The distance to the site's neighbours, substitution energy and change in volume per atom of 10 lead-doped crystals that contain nitrogen were obtained from PET-OMat-S calculations performed with UPET and are collected in the table.

```json
[
  {"crystal": "AlIn3PN3", "crystal structure": "P3m1", "defect": "Pb-doped, cell of 32 atoms", "mean distance to neighbours (Å)": 2.3167, "substitution energy (eV)": 1.970, "change in volume (%)": 1.694},
  {"crystal": "InBN2", "crystal structure": "P-4m2", "defect": "Pb-doped, cell of 32 atoms", "mean distance to neighbours (Å)": 2.1857, "substitution energy (eV)": 2.393, "change in volume (%)": 1.116},
  {"crystal": "Y2ScGaN4", "crystal structure": "R3m", "defect": "Pb-doped, cell of 32 atoms", "mean distance to neighbours (Å)": 2.3572, "substitution energy (eV)": 2.546, "change in volume (%)": 2.751},
  {"crystal": "GaAl3N4", "crystal structure": "P-42m", "defect": "Pb-doped, −3% biaxial strain in the (001) plane, cell of 32 atoms", "mean distance to neighbours (Å)": 2.1338, "substitution energy (eV)": 4.534, "change in volume (%)": 1.640},
  {"crystal": "Ta2NbN3", "crystal structure": "P3", "defect": "Pb-doped, cell of 36 atoms", "mean distance to neighbours (Å)": 2.3310, "substitution energy (eV)": 4.983, "change in volume (%)": 1.624},
  {"crystal": "YSc2InN4", "crystal structure": "I4/mmm", "defect": "Pb-doped, cell of 32 atoms", "mean distance to neighbours (Å)": 2.4928, "substitution energy (eV)": 6.043, "change in volume (%)": 2.299},
  {"crystal": "Hf2Nb2CN3", "crystal structure": "Pm", "defect": "Pb-doped, cell of 32 atoms", "mean distance to neighbours (Å)": 2.4750, "substitution energy (eV)": 6.066, "change in volume (%)": 3.628},
  {"crystal": "ScInN2", "crystal structure": "R-3m", "defect": "Pb-doped, cell of 28 atoms", "mean distance to neighbours (Å)": 2.4264, "substitution energy (eV)": 6.501, "change in volume (%)": 3.067},
  {"crystal": "ZrN", "crystal structure": "rock salt", "defect": "Pb-doped, cell of 32 atoms", "mean distance to neighbours (Å)": 2.4739, "substitution energy (eV)": 6.631, "change in volume (%)": 2.810},
  {"crystal": "Al7GaN8", "crystal structure": "Cmmm", "defect": "Pb-doped, cell of 32 atoms", "mean distance to neighbours (Å)": 2.2391, "substitution energy (eV)": 8.313, "change in volume (%)": 5.374}
]
```

Where the change in volume per atom is larger, the substitution energy is mostly higher too. Not every pair fits. For Pb-doped AlIn3PN3 the change in volume per atom is 1.694 % and the substitution energy is 1.970 eV. For Pb-doped Ta2NbN3 they are 1.624 % and 4.983 eV. The substitution energy of Pb-doped AlIn3PN3 is lower, although its change in volume per atom is larger.

All defects are neutral. Their energies are given for atoms exchanged with the pure elements.